This brief records the change in volume per atom, maximum atomic spin moment and distance to the site's neighbours calculated for 10 indium-doped crystals. All values came from PBEsol calculations run in Quantum ESPRESSO 7.5.

| crystal | crystal structure | defect | change in volume (%) | max. spin moment of an atom (μB) | mean distance to neighbours (Å) |
|---|---|---|---|---|---|
| Ni2SiO4 | spinel | In-doped, cell of 28 atoms | 4.55 | 1.52 | 2.03 |
| CrO2 | P4_2/mnm | In-doped, cell of 24 atoms | 4.04 | 1.71 | 2.09 |
| ZrHfTi2O8 | Pm | In-doped, cell of 24 atoms | 3.98 | 0.13 | 2.11 |
| Hf2GeO6 | C222 | In-doped, cell of 36 atoms | 3.05 | 0.14 | 2.01 |
| MnMoO4 | P2/c | In-doped, cell of 24 atoms | 2.33 | 3.76 | 2.15 |
| Mn2ZnS4 | spinel | In-doped, cell of 28 atoms | 2.12 | 1.87 | 2.44 |
| Al2CdS4 | I-4 | In-doped, cell of 35 atoms | 1.51 | 0.19 | 2.65 |
| SrCaF4 | R-3m | In-doped, −1.5% biaxial strain in the (0001) plane, cell of 24 atoms | 1.07 | 0.28 | 2.42 |
| TiSnS4 | I-4 | In-doped, cell of 30 atoms | −0.51 | 0.10 | 2.46 |
| SnPbF4 | C222_1 | In-doped, cell of 24 atoms | −0.97 | 0.14 | 2.18 |

In-doped Al2CdS4 had the largest distance to the site's neighbours, at 2.65 Å, and In-doped Hf2GeO6 the smallest, at 2.01 Å. The distance to the site's neighbours mostly fell as the change in volume per atom rose across the table.

In-doped Al2CdS4 (change in volume per atom 1.51 %, distance to the site's neighbours 2.65 Å) and In-doped SnPbF4 (change in volume per atom −0.97 %, distance to the site's neighbours 2.18 Å) did not fit: the crystal with the larger change in volume per atom had the larger distance to the site's neighbours. Averaged over the 3 crystals that contain sulfur, the distance to the site's neighbours was 2.52 Å, against 2.14 Å for the rest.